We begin with a table of 15 selenium vacancies and their defect formation energy and maximum gap near the Fermi level. The values come from calculations with PBEsol, carried out in the unnamed code.

```
crystal      crystal structure                                                                   defect  defect formation energy (eV)  max. gap near the Fermi level (eV)
ZnHg3Se2S2                Pmm2                                             Se vacancy, cell of 31 atoms                         1.518                               0.615
CdSe                    Cmc2_1  Se vacancy, −0.8% biaxial strain in the (11-20) plane, cell of 31 atoms                         1.477                               1.286
Zn2SeS                     R3m                                             Se vacancy, cell of 27 atoms                         3.127                               2.082
GeSe2                     Fdd2                               Se vacancy (site 2 of 3), cell of 35 atoms                         0.906                               1.181
Na3SbSe4                 I-43m                                             Se vacancy, cell of 31 atoms                         0.434                               0.824
GeSnSeS                    R3m                                             Se vacancy, cell of 27 atoms                         2.154                               0.217
Zn2Cd2SeS3                P3m1                              Se vacancy (next to 4 Cd), cell of 47 atoms                         1.814                               1.126
MgZn6Te2Se5                R3m                               Se vacancy (site 3 of 5), cell of 41 atoms                         3.629                               0.403
Zn4TeSe2S                I-42m                                             Se vacancy, cell of 31 atoms                         3.450                               1.543
Li2In2SeS3                  C2                                             Se vacancy, cell of 47 atoms                         1.970                               2.129
Cd7HgTe2Se6               Amm2                               Se vacancy (site 4 of 4), cell of 31 atoms                         2.682                               0.710
Pb7TeSe5S                  R3m                               Se vacancy (site 1 of 5), cell of 41 atoms                         2.193                               0.213
LuTlSe2                   R-3m                                             Se vacancy, cell of 27 atoms                         3.633                               0.525
Zn4SeS3                  P-43m                                             Se vacancy, cell of 31 atoms                         3.511                               2.105
ZnCd6Se3S4                 R3m                               Se vacancy (site 3 of 3), cell of 41 atoms                         2.473                               0.756
```

The defect formation energy of the Se vacancy in LuTlSe2, 3.633 eV, is the highest in the table, while that of the Se vacancy in Na3SbSe4, 0.434 eV, is the lowest. If we compare the maximum gap near the Fermi level with the defect formation energy, no clear pattern appears in this set of crystals. Each defect is neutral, and its energy is calculated for an exchange of atoms with the pure elements.